**Formation energy and Debye temperature of crystals of space group Immm that contain molybdenum**

For 6 crystals of space group Immm that contain molybdenum, the formation energy and Debye temperature were calculated with PBEsol in VASP 6.6.1 and are given in the table.

```
crystal  formation energy (eV/atom)  elastic Debye temperature (K)
WMo3Si8                       −0.57                            711
VMo3                          −0.10                            470
NbMo3                         −0.09                            443
Pt2Mo                         −0.40                            397
Ta2WMo                        −0.09                            302
Ag2Mo                          0.60                            256
```

Among the crystals listed, the formation energy is highest for Ag2Mo at 0.60 eV/atom and lowest for WMo3Si8 at −0.57 eV/atom. The formation energy mostly decreases as the Debye temperature increases. This does not hold for VMo3 and Pt2Mo. The Debye temperature of VMo3 is higher, 470 K against 397 K, while its formation energy is higher, −0.10 eV/atom against −0.40 eV/atom.